**Computed distance to the site's neighbours and change in volume per atom for a set of point defects in crystals that contain silicon**

We calculated the distance to the site's neighbours and change in volume per atom of 12 point defects in crystals that contain silicon with PBE as implemented in GPAW 26.7.0, and the values are collected in the table.

```
crystal     crystal structure                                              defect  mean distance to neighbours (Å)  change in volume (%)
SiC                     I-4m2      6.25% B, +1% biaxial strain in the (001) plane                            1.767                −1.346
Si                    diamond                                             3.12% C                            2.006                −3.894
NbSiC2                   P3m1                                            11.1% Bi                            2.357                 3.700
SiGe                       Cm                           P-doped, cell of 30 atoms                            2.390                −0.579
W2MoSi4Ge2                 C2                          As-doped, cell of 27 atoms                            2.720                 1.237
Ni7Si4                  P-6m2                                              25% Ga                            2.516                 2.718
Si3Ge5                  P-43m                          As-doped, cell of 32 atoms                            2.541                 1.298
MoSi2                  I4/mmm                                              20% Ta                            2.657                 1.778
ZrSi                     Pnma  12.5% Nb, −0.75% biaxial strain in the (010) plane                            2.748                −0.830
CoSi2                fluorite                                            12.5% Pd                            2.471                 2.685
LaTiSi2                Pmc2_1                                            12.5% Nb                            2.686                −0.045
Si2GeN4                    Pm                          Sn-doped, cell of 28 atoms                            1.998                 3.992
```

The data gave no indication that the change in volume per atom and the distance to the site's neighbours were related. Of the crystals in the table, Sn-doped Si2GeN4 had the largest change in volume per atom (3.992 %) and Si with 3.12% C the smallest change in volume per atom (−3.894 %).